Sheets that contain bismuth: mean nearest-neighbour distance and ionisation energy

We calculated the mean nearest-neighbour distance and ionisation energy of 9 sheets that contain bismuth with PBE+D3, using CP2K 2026.2. The results are shown in the table below.

| crystal | form | mean nearest-neighbour distance (Å) | ionisation energy (eV) |
|---|---|---|---|
| InBiSe3 | 2 layers | 2.792 | 5.7 |
| Bi2Se2S | 2 layers | 2.899 | 5.9 |
| Bi2S3 | 2 layers | 2.805 | 6.3 |
| BiSbSe3 | single layer | 2.861 | 5.6 |
| BiSbTe3 | 2 layers | 3.082 | 4.2 |
| Bi2Se3 | single layer | 2.924 | 6.0 |
| BiSbS3 | single layer | 2.728 | 6.1 |
| Bi2Te3 | 3 layers | 3.127 | 5.1 |
| BiSbTe2Se | parallel, Te over Te | 3.039 | 5.1 |

Comparing any two crystals in the table, the one with the larger mean nearest-neighbour distance will usually have the lower ionisation energy. This is a general pattern rather than a rule without exceptions. We can see an exception when we compare Bi2Se3 with InBiSe3. Bi2Se3 has the larger mean nearest-neighbour distance (2.924 Å against 2.792 Å), and yet its ionisation energy of 6.0 eV is higher than the 5.7 eV of InBiSe3. On average, the ionisation energy is 4.8 eV for the 3 crystals that contain tellurium and 5.9 eV for all the others. Of all the crystals in the table, Bi2S3 has the highest ionisation energy, at 6.3 eV, and BiSbTe3 has the lowest ionisation energy, at 4.2 eV.